### Table of maximum atomic spin moment and density of states near the Fermi level for point defects in crystals that contain cobalt

This table gives the maximum atomic spin moment and density of states near the Fermi level for 8 point defects in crystals that contain cobalt. The values come from calculations with vdW-DF-cx, done in SIESTA. The crystal structures had been relaxed with PBEsol before these calculations.

| crystal | crystal structure | defect | max. spin moment of an atom (μB) | DOS within 0.4 eV of the Fermi level (states/eV per atom) |
|---|---|---|---|---|
| NbCo4Mo | F-43m | Zr-doped, cell of 24 atoms | 0.003 | 1.639 |
| Fe3CoNi8 | Pmmm | 12.5% Al | 2.833 | 0.932 |
| Fe7Co4Ni3 | P4/mmm | 14.3% Zn | 2.733 | 0.963 |
| VCoSb | half-Heusler | W-doped, cell of 24 atoms | 1.570 | 0.993 |
| Co3W | P6_3/mmc | Pd-doped, cell of 24 atoms | 0.261 | 0.846 |
| LaCo2P2 | I4/mmm | La vacancy, cell of 24 atoms | 0.286 | 0.796 |
| HfCoNiSi2 | C2/m | Co-on-Hf antisite, cell of 30 atoms | 0.348 | 0.656 |
| ZnCoO2 | P-4m2 | O interstitial, cell of 33 atoms | 2.258 | 0.500 |

The maximum atomic spin moment is largest for Fe3CoNi8 with 12.5% Al, with 2.833 μB. It is smallest for Zr-doped NbCo4Mo, with 0.003 μB. The data give no clear trend between the maximum atomic spin moment and the density of states near the Fermi level. The mean maximum atomic spin moment is 1.971 μB for the 3 crystals that contain nickel. It is 0.876 μB for the remaining crystals.